Calculated band gaps for crystals of space group R3m

rev-vdW-DF2 calculations in VASP supply the band gaps for the 10 crystals of space group R3m of this table. The crystal structures were relaxed with r2SCAN beforehand. No calculation is needed for the mean atomic mass, which the formula fixes.

| crystal | mean atomic mass (u) | band gap (eV) |
|---|---|---|
| AlGa3InP5 | 50.58 | 1.01 |
| Ga5Sb3P2 | 77.58 | 0.00 |
| Zn2CdHgSe4 | 94.96 | 0.00 |
| V6BiSb3 | 87.99 | 0.00 |
| TiTaCN | 63.71 | 0.00 |
| Zn5Te4Se | 91.63 | 0.60 |
| Ca2TeSe | 71.68 | 2.47 |
| MgAl2O4 | 20.32 | 4.73 |
| Al3In2As2P3 | 55.34 | 0.92 |
| AlGa3InAs5 | 72.56 | 0.00 |

A near match in mean atomic mass (71.68 u for Ca2TeSe, 72.56 u for AlGa3InAs5) comes with a clear gap in band gap (2.47 eV against 0.00 eV). The band gap mostly falls as the mean atomic mass rises across the table. Zn5Te4Se has a higher mean atomic mass than TiTaCN (91.63 u against 63.71 u). Its band gap, at 0.60 eV, is nevertheless larger than the 0.00 eV of TiTaCN. Calculations of this kind do not show whether all of these crystals can be made, and some exist only on paper.